## Shear moduli of crystals of space group C2 that contain tin

We calculated the shear moduli of 10 crystals of space group C2 that contain tin with SevenNet-l3i5, running the calculations in SevenNet. The table gathers the results. One column needs no calculation at all: the mean atomic mass comes straight from the formula. Calculations like these do not tell us whether all of these crystals can actually be made. Some of them exist only on paper.

| crystal | mean atomic mass (u) | shear modulus (GPa) |
|---|---|---|
| CdAu10Sn | 183.4 | 9.8 |
| HfSn3Se2S6 | 73.7 | 18.1 |
| Hf3Si2Ge2SnO16 | 46.3 | 75.1 |
| Si2GeSnO8 | 31.3 | 22.3 |
| Si3SnO8 | 27.6 | 23.4 |
| Si3Ge2SnN8 | 32.9 | 95.3 |
| Si5Ge6Sn | 57.9 | 33.7 |
| Si2GeSn3N8 | 42.6 | 64.3 |
| Sn4Se7S | 88.3 | 5.4 |
| VSn3Se2S6 | 63.1 | 16.7 |

In this table, mean atomic mass and shear modulus tend to pull against each other, with a higher mean atomic mass in most cases pairing with a lower shear modulus. Not every pair follows this rule. Hf3Si2Ge2SnO16 has a higher mean atomic mass than Si2GeSnO8 (46.3 u against 31.3 u), yet its shear modulus is higher: 75.1 GPa against 22.3 GPa.